For 7 films with (110) faces the calculated band gap, ionisation energy and electron affinity are given below. The calculations used PBE0 and were run in the unnamed code. Before these calculations, all structures were relaxed with PBEsol.

| crystal | crystal structure | film | band gap (eV) | ionisation energy (eV) | electron affinity (eV) |
|---|---|---|---|---|---|
| ScNiSb(110) | half-Heusler | 19.2 Å | 1.03 | 4.261 | 3.24 |
| ScInN2(110) | P4/mmm | 4.5 Å | 1.44 | 4.440 | 3.00 |
| ScAlN2(110) | P4/mmm | 17.2 Å | 2.89 | 4.503 | 1.61 |
| InAs(110) | zinc blende | 10.8 Å | 1.89 | 5.560 | 3.67 |
| Si2N2O(110) | Cmc2_1 | 14.1 Å | 5.99 | 8.031 | 2.05 |
| SiGeO4(110) | I4_1md | 4.3 Å | 5.77 | 10.341 | 4.57 |
| MgF2(110) | rutile | 13.1 Å | 8.95 | 10.932 | 1.98 |

There is a tendency for ionisation energy and band gap to go up together, with some exceptions. InAs(110) and ScAlN2(110) go against this tendency. InAs(110) has the higher ionisation energy (5.560 eV against 4.503 eV), yet its band gap is smaller (1.89 eV against 2.89 eV). MgF2(110) has the largest band gap here, at 8.95 eV, and ScNiSb(110) the smallest, at 1.03 eV. Among the 3 crystals that contain scandium, the mean band gap is 1.79 eV, compared with 5.65 eV for the remaining ones.